Listed here are 19 films with (11-20) faces with their work function and density of states near the Fermi level, all calculated at the RPBE level using GPAW 26.7.0. Relaxation of the structures had been done with PBEsol ahead of these runs.

| crystal | crystal structure | film | work function (eV) | DOS within 0.2 eV of the Fermi level (states/eV per atom) |
|---|---|---|---|---|
| PtRh(11-20) | R-3m | 6.8 Å | 4.75 | 1.890 |
| CoW(11-20) | WC type | 8.1 Å | 4.03 | 1.107 |
| Co3Ag2Pd(11-20) | – | 8 Å, Pd at the surface | 4.35 | 1.057 |
| CoAg(11-20) | – | 8 Å, Ag at the surface | 4.00 | 1.000 |
| AuPd(11-20) | – | 8 Å, Pd at the surface | 4.86 | 0.988 |
| In6Sb4As5P5(11-20) | – | 10 Å, Sb at the surface | 4.34 | 0.660 |
| TaC(11-20) | WC type | 10.6 Å | 3.96 | 0.601 |
| PdPtSnSb(11-20) | P3m1 | 8.2 Å | 4.49 | 0.574 |
| In2AsP(11-20) | – | 10 Å, In at the surface | 4.30 | 0.542 |
| AlCuAg(11-20) | P3m1 | 4.2 Å | 4.32 | 0.537 |
| Ta3W2N5(11-20) | – | 7 Å, W at the surface | 4.61 | 0.520 |
| TiWC2(11-20) | – | 8 Å, Ti at the surface | 3.97 | 0.506 |
| TaN(11-20) | – | 9 Å, Ta at the surface | 4.32 | 0.498 |
| Hf2Ti3W5C10(11-20) | – | 8 Å, Hf at the surface | 3.83 | 0.474 |
| TaP(11-20) | WC type | 9.9 Å | 3.99 | 0.460 |
| Al4In6As5P5(11-20) | – | 10 Å, Al at the surface | 4.52 | 0.457 |
| Ta2WN3(11-20) | – | 9 Å, W at the surface | 4.60 | 0.450 |
| Ga2Te3(11-20) | R-3m | 6.1 Å | 4.60 | 0.426 |
| AlB2(11-20) | P6/mmm | 12.0 Å | 4.61 | 0.163 |

The density of states near the Fermi level ranges from 0.163 states/eV per atom for AlB2(11-20) to 1.890 states/eV per atom for PtRh(11-20). In this table there is no clear relation between work function and density of states near the Fermi level. The mean density of states near the Fermi level is 1.055 states/eV per atom for the 3 crystals that contain cobalt and 0.609 states/eV per atom for the others.